Calculated values of lattice parameter a, density, formation energy and effective electron mass for crystals of space group I-42m

Listed below are 7 crystals of space group I-42m. For each, the lattice parameter a, density, formation energy and effective electron mass were obtained by calculation with N12 in VASP.

| crystal | a (Å) | density (g/cm³) | formation energy (eV/atom) | electron mass (mₑ) |
|---|---|---|---|---|
| NaCu2SbS4 | 5.7801 | 3.91 | -0.352 | 0.209 |
| LiCu2SbS4 | 5.4651 | 4.05 | -0.395 | 0.201 |
| Ca2InAgSe4 | 6.3516 | 4.15 | -0.948 | 0.216 |
| Mg2InAgSe4 | 6.0362 | 4.58 | -0.688 | 0.142 |
| LiAlCd2Se4 | 5.9935 | 4.67 | -0.737 | 0.165 |
| AlCd2AgSe4 | 6.0342 | 5.33 | -0.519 | 0.101 |
| AlCd2AuSe4 | 5.9883 | 6.08 | -0.448 | 0.055 |

A larger effective electron mass goes, as a rule, with a lower density. The tendency does not hold for Ca2InAgSe4 and NaCu2SbS4. With an effective electron mass of 0.216 mₑ, Ca2InAgSe4 exceeds NaCu2SbS4 (0.209 mₑ), but the density of Ca2InAgSe4, 4.15 g/cm³, is higher than that of NaCu2SbS4, 3.91 g/cm³.